Calculations with r2SCAN in the unnamed code give the distance to the site's neighbours and density of states near the Fermi level of 10 point defects in crystals that contain nitrogen, collected in the table below.

```
crystal	crystal structure	defect	mean distance to neighbours (Å)	DOS within 0.4 eV of the Fermi level (states/eV per atom)
MoN	WC type	B-doped, cell of 36 atoms	2.20	0.509
Sc3InN	Pm-3m	O-doped, cell of 40 atoms	2.25	0.493
Ti2N	I4_1/amd	25% C	2.08	0.469
Nb5C2N3	P-6m2	B-doped, cell of 40 atoms	2.27	0.442
TaW2Mo2N5	P-6m2	20% C	2.18	0.419
HfTi5N6	C2/m	Bi-doped, cell of 36 atoms	2.32	0.395
Ti7CN6	R-3m	14.3% Zr	2.25	0.370
Zr7HfN8	C2/m	Nb-doped, cell of 32 atoms	2.31	0.326
NbN	WC type	Ni-doped, cell of 36 atoms	2.32	0.163
TaN	WC type	Se-doped, cell of 36 atoms	2.39	0.076
```

B-doped MoN tops the list for density of states near the Fermi level with 0.509 states/eV per atom, while Se-doped TaN comes last with 0.076 states/eV per atom. By and large, the larger the distance to the site's neighbours, the lower the density of states near the Fermi level. The tendency has exceptions, among them O-doped Sc3InN and TaW2Mo2N5 with 20% C. Although the distance to the site's neighbours of O-doped Sc3InN is larger, at 2.25 Å against 2.18 Å, its density of states near the Fermi level is higher: 0.493 states/eV per atom against 0.419 states/eV per atom. B-doped MoN and Ti2N with 25% C break the pattern too: B-doped MoN has the larger distance to the site's neighbours of the two (2.20 Å against 2.08 Å), yet its density of states near the Fermi level of 0.509 states/eV per atom is higher than the 0.469 states/eV per atom of Ti2N with 25% C.